Listed below are the lattice parameter a, band gap and density of 6 crystals of space group R3c that contain oxygen, each of them calculated at the LDA level with CP2K.

| crystal | a (Å) | band gap (eV) | density (g/cm³) |
|---|---|---|---|
| ScInO3 | 5.37 | 2.848 | 5.805 |
| YInO3 | 5.60 | 2.682 | 6.338 |
| ScGaO3 | 5.13 | 3.979 | 5.215 |
| AlFeO3 | 4.89 | 0.223 | 4.821 |
| TiFeO3 | 4.98 | 0.000 | 5.149 |
| ScAlO3 | 5.02 | 4.731 | 4.222 |

Of all the crystals listed, YInO3 shows the largest lattice parameter a (5.60 Å), while the smallest lattice parameter a belongs to AlFeO3 (4.89 Å). Looking across the table, the lattice parameter a is mostly larger where the density is higher, even if this does not hold for every pair of crystals. The comparison between AlFeO3 and ScAlO3 does not fit this picture. The density of AlFeO3 is 4.821 g/cm³, higher than the 4.222 g/cm³ of ScAlO3, but the lattice parameter a of AlFeO3 is smaller, at 4.89 Å compared with 5.02 Å. LDA usually gives volumes slightly smaller than measured, and so densities that are slightly too high.